### Mean nearest-neighbour distance and density of crystals that contain tungsten: calculated values

Using LAMMPS 22 Jul 2025 and EAM, we determined the mean nearest-neighbour distance and density of 17 crystals that contain tungsten. The table summarizes these results. Values of the mean atomic mass were taken from the formula of each crystal rather than from the calculations.

| crystal | structure | mean nearest-neighbour distance (Å) | density (g/cm³) | mean atomic mass (u) |
|---|---|---|---|---|
| Co6WMo | P-6m2 | 2.563 | 10.8 | 79.2 |
| Co6WMo | P4/mmm | 2.534 | 10.7 | 79.2 |
| WMo7 | Im-3m | 2.732 | 11.3 | 106.9 |
| TaWMo6 | Pm | 2.725 | 12.3 | 117.6 |
| WMo3 | Immm | 2.727 | 12.4 | 117.9 |
| TiTaWMo | Pmmn | 2.779 | 12.6 | 127.2 |
| TaAlW | P-6m2 | 2.661 | 12.4 | 130.6 |
| TiW2 | I4/mmm | 2.769 | 14.1 | 138.5 |
| TiW2 | Fmmm | 2.727 | 14.0 | 138.5 |
| TiW2 | C2/m | 2.723 | 13.9 | 138.5 |
| TaCoW2 | F-43m | 2.722 | 16.2 | 151.9 |
| TiW4 | Fmmm | 2.730 | 16.1 | 156.6 |
| W3Mo | P2/m | 2.736 | 16.9 | 161.9 |
| TaAgW2 | Cmm2 | 2.746 | 16.0 | 164.1 |
| TaW3Mo | Fmm2 | 2.741 | 17.0 | 165.7 |
| TaW | Cmm2 | 2.770 | 18.0 | 182.4 |
| Pt4W | I4/m | 2.789 | 20.4 | 192.8 |

Of the crystals listed, Pt4W had the largest mean nearest-neighbour distance (2.789 Å) and Co6WMo (P4/mmm) the smallest (2.534 Å). In general, a larger mean nearest-neighbour distance went together with a higher density, although not in every case.

The comparison of WMo7 with TaCoW2 ran counter to this: a mean nearest-neighbour distance of 2.732 Å against 2.722 Å came with a density of 11.3 g/cm³ against 16.2 g/cm³, so the density of WMo7 was lower. A close match in mean nearest-neighbour distance between TiTaWMo (2.779 Å) and TaW (2.770 Å) was not reflected in the density, which was 12.6 g/cm³ and 18.0 g/cm³, respectively.